Using the unnamed code and PBEsol, the maximum atomic spin moment, volume per atom and transverse speed of sound were calculated for 9 crystals of three elements, as listed in the table below. The mean atomic mass needs no calculation, since the formula alone fixes it.

| crystal | structure | mean atomic mass (u) | max. spin moment of an atom (μB) | volume per atom (Å³) | transverse speed of sound (km/s) |
|---|---|---|---|---|---|
| MgVO2 | C2/m | 26.8 | 2.0 | 9.3 | 4.779 |
| TiV3O8 | C2/m | 27.4 | 0.8 | 9.8 | 4.950 |
| ZnCr2O4 | I4_1/amd | 33.3 | 2.3 | 10.1 | 3.432 |
| Fe6Ge2B | P-62m | 54.6 | 2.3 | 11.0 | 3.281 |
| Cr2Pd5Pt | I4/mmm | 103.9 | 2.7 | 14.1 | 2.749 |
| Gd3GaO6 | Cm | 63.7 | 6.8 | 14.8 | 1.913 |
| FeCu3S4 | P-43m | 46.8 | 2.4 | 18.1 | 2.292 |
| In2FeS4 | spinel | 59.1 | 3.1 | 20.7 | 2.627 |
| LaNdS2 | P4/mmm | 86.8 | 3.3 | 23.7 | 2.714 |

Of all the crystals listed, TiV3O8 comes out with the highest transverse speed of sound (4.950 km/s), while Gd3GaO6 has the lowest (1.913 km/s). Crystals with a higher transverse speed of sound mostly have a smaller maximum atomic spin moment. LaNdS2 does not fit this tendency. Its transverse speed of sound is higher than that of FeCu3S4 (2.714 km/s against 2.292 km/s), yet its maximum atomic spin moment is larger (3.3 μB against 2.4 μB). For the 4 crystals that contain oxygen, the mean transverse speed of sound is 3.768 km/s, while the other crystals average 2.733 km/s.